Listed here are 12 point defects in crystals that contain zinc with their maximum gap near the Fermi level and change in volume per atom. All values were calculated with HSE06 in the unnamed code.

```
crystal       crystal structure                      defect  max. gap near the Fermi level (eV)  change in volume (%)
Zn2GeSnAs4                  I-4  Si-doped, cell of 40 atoms                                0.94                -1.652
ZnCuAgSnTe4                 I-4  In-doped, cell of 32 atoms                                0.46                -0.265
InGaZnO4                    R3m  Ag-doped, cell of 28 atoms                                1.75                -0.202
HgZnTe2                   I-42d  Bi-doped, cell of 32 atoms                                0.53                 0.370
MgZn6Te2Se5                 R3m  Sb-doped, cell of 42 atoms                                0.70                 0.689
ZnAg2SiS4                    Pc  Ge-doped, cell of 32 atoms                                2.75                 0.840
ZnCu2GeS4                 I-42m                    3.12% Cl                                0.94                 0.898
Zn2Sn2Sb3As                  C2  Te-doped, cell of 32 atoms                                0.30                 1.067
ZnGa2O4                  spinel  Cd-doped, cell of 56 atoms                                4.23                 1.275
La2Zn2SbAsO2               P4mm  In-doped, cell of 32 atoms                                0.42                 1.808
ZnAg2SiTe4                  I-4                      20% Sb                                0.51                 1.943
ZnGeO3                      R3c  In-doped, cell of 40 atoms                                3.09                 3.480
```

Sorting the entries by change in volume per atom gives no recognizable pattern in the maximum gap near the Fermi level. Of all entries, In-doped ZnGeO3 has the largest change in volume per atom (3.480 %) and Si-doped Zn2GeSnAs4 the smallest (-1.652 %).